# Calculated Young's modulus, maximum zone-centre phonon frequency without LO shift and longitudinal speed of sound for crystals of space group Pmm2

The table below lists Young's modulus, maximum zone-centre phonon frequency without LO shift and longitudinal speed of sound for 7 crystals of space group Pmm2, all calculated with MACE-MPA-0 in MACE.

| crystal | Young's modulus (GPa) | max. phonon at Γ, no LO shift (cm⁻¹) | longitudinal speed of sound (km/s) |
|---|---|---|---|
| FeNi2Pt | 250.6 | 249 | 5.28 |
| CoNi2Cu | 221.0 | 256 | 5.78 |
| FeCo7 | 195.3 | 229 | 5.61 |
| ScCuSO | 119.5 | 412 | 5.93 |
| Ti3NbO8 | 70.0 | 799 | 6.88 |
| Cu2AgSn | 68.5 | 171 | 3.65 |
| In2CuAg | 23.3 | 168 | 2.50 |

Ti3NbO8 comes out on top for longitudinal speed of sound with 6.88 km/s, while In2CuAg sits at the bottom with 2.50 km/s. In most cases a higher longitudinal speed of sound goes along with a higher maximum zone-centre phonon frequency without LO shift. FeCo7 and FeNi2Pt are a case where it does not hold. FeCo7 has 5.61 km/s for longitudinal speed of sound and FeNi2Pt has 5.28 km/s, yet the maximum zone-centre phonon frequency without LO shift of FeCo7 is lower, at 229 cm⁻¹ against 249 cm⁻¹.